# Table of maximum shift of a host atom, outward shift of the neighbours, maximum atomic spin moment and maximum gap near the Fermi level for point defects in crystals that contain strontium

This table reports calculated maximum shift of a host atom, outward shift of the neighbours, maximum atomic spin moment and maximum gap near the Fermi level for 12 point defects in crystals that contain strontium. The calculations were made with PBE in the unnamed plane-wave code.

```
crystal,crystal structure,defect,max. shift of a host atom (Å),mean outward shift of neighbours (Å),max. spin moment of an atom (μB),max. gap near the Fermi level (eV)
SrLiN,P4_2/mmc,"N vacancy, cell of 23 atoms",0.13,0.1,0.025,0.469
SrFe2P4O14,P-1,"Fe vacancy (site 2 of 2), cell of 41 atoms",0.48,0.3,3.731,0.200
NaSr2LaTi4O12,P-42m,"Na-on-Ti antisite, cell of 40 atoms",0.23,0.2,0.274,2.012
SrCa2F6,I4/mmm,"Sr vacancy, cell of 35 atoms",0.14,0.1,0.181,6.920
SrMn2O4,I4_1/a,"Sr vacancy, cell of 27 atoms",0.67,0.2,2.923,0.523
Sr3LiSbO6,R-3c,"Li-on-Sr antisite, cell of 44 atoms",0.17,0.1,0.066,3.170
Sr2ScVO6,I4/m,"O vacancy (6-fold site), cell of 29 atoms",0.45,0.2,0.654,1.429
BaSrHf2O6,Cmmm,"Hf vacancy, cell of 29 atoms",0.53,0.1,0.517,3.615
SrWO4,I4_1/a,"W vacancy, cell of 23 atoms",0.57,-0.5,1.385,1.500
SrMoO4,I4_1/a,"Sr vacancy, cell of 23 atoms",0.33,0.1,0.357,3.468
Ba2Sr2RuMoO8,Amm2,"Ba vacancy (site 1 of 2), cell of 27 atoms",0.18,0.1,0.655,0.265
SrCeO3,P3m1,"O vacancy (9-fold site), cell of 44 atoms",0.77,-0.1,0.302,2.056
```

As a tendency, the maximum shift of a host atom and the maximum atomic spin moment rise together: the crystals whose maximum shift of a host atom is larger are mostly those whose maximum atomic spin moment is larger. The O vacancy in SrCeO3 does not fit this tendency: its maximum shift of a host atom is larger than that of the Fe vacancy in SrFe2P4O14 (0.77 Å against 0.48 Å), yet its maximum atomic spin moment is smaller (0.302 μB against 3.731 μB). The Hf vacancy in BaSrHf2O6 and the Ba vacancy in Ba2Sr2RuMoO8 also depart from the tendency. Although the maximum shift of a host atom of the Hf vacancy in BaSrHf2O6 is larger, at 0.53 Å compared with 0.18 Å for the Ba vacancy in Ba2Sr2RuMoO8, its maximum atomic spin moment (0.517 μB) is smaller than that of the Ba vacancy in Ba2Sr2RuMoO8 (0.655 μB). The maximum atomic spin moment ranges from 0.025 μB for the N vacancy in SrLiN to 3.731 μB for the Fe vacancy in SrFe2P4O14.